This entry records the density, mean nearest-neighbour distance and formation energy of 10 crystals of three elements. The values came from PET-OMAD-S calculations run in UPET. The mean atomic mass in the table was not calculated in these runs. It follows from the formula.

```json
[
  {"crystal": "Al4SbP3", "structure": "R3m", "density (g/cm³)": 3.00, "mean nearest-neighbour distance (Å)": 2.40, "mean atomic mass (u)": 40.33, "formation energy (eV/atom)": -0.407},
  {"crystal": "TiTaGe2", "structure": "R-3m", "density (g/cm³)": 9.07, "mean nearest-neighbour distance (Å)": 2.57, "mean atomic mass (u)": 93.52, "formation energy (eV/atom)": -0.307},
  {"crystal": "Ga2PN", "structure": "P-4m2", "density (g/cm³)": 4.99, "mean nearest-neighbour distance (Å)": 2.10, "mean atomic mass (u)": 46.11, "formation energy (eV/atom)": -0.293},
  {"crystal": "In3SbP2", "structure": "C222_1", "density (g/cm³)": 5.20, "mean nearest-neighbour distance (Å)": 2.60, "mean atomic mass (u)": 88.03, "formation energy (eV/atom)": -0.133},
  {"crystal": "VAlRe2", "structure": "F-43m", "density (g/cm³)": 13.39, "mean nearest-neighbour distance (Å)": 2.63, "mean atomic mass (u)": 112.59, "formation energy (eV/atom)": -0.109},
  {"crystal": "Ta3Al2W3", "structure": "R32", "density (g/cm³)": 14.82, "mean nearest-neighbour distance (Å)": 2.59, "mean atomic mass (u)": 143.54, "formation energy (eV/atom)": -0.098},
  {"crystal": "Cs2PtC2", "structure": "P-3m1", "density (g/cm³)": 5.75, "mean nearest-neighbour distance (Å)": 2.21, "mean atomic mass (u)": 96.98, "formation energy (eV/atom)": -0.049},
  {"crystal": "ReW6Mo", "structure": "P2/m", "density (g/cm³)": 18.52, "mean nearest-neighbour distance (Å)": 2.71, "mean atomic mass (u)": 173.15, "formation energy (eV/atom)": 0.017},
  {"crystal": "AgSn2Pb2", "structure": "Ccc2", "density (g/cm³)": 9.48, "mean nearest-neighbour distance (Å)": 2.89, "mean atomic mass (u)": 151.94, "formation energy (eV/atom)": 0.033},
  {"crystal": "Nb2Cd3Sb4", "structure": "P-43m", "density (g/cm³)": 6.59, "mean nearest-neighbour distance (Å)": 2.72, "mean atomic mass (u)": 112.23, "formation energy (eV/atom)": 0.240}
]
```

Of the crystals in the table, AgSn2Pb2 had the largest mean nearest-neighbour distance (2.89 Å) and Ga2PN the smallest mean nearest-neighbour distance (2.10 Å). In most cases, a crystal with a larger mean nearest-neighbour distance also showed a higher mean atomic mass.

One case ran the other way: In3SbP2, with the larger mean nearest-neighbour distance (2.60 Å against 2.21 Å for Cs2PtC2), had a mean atomic mass of 88.03 u, lower than the 96.98 u of Cs2PtC2. The mean nearest-neighbour distance of ReW6Mo (2.71 Å) was close to that of Nb2Cd3Sb4 (2.72 Å). Their mean atomic mass still differed clearly, at 173.15 u against 112.23 u.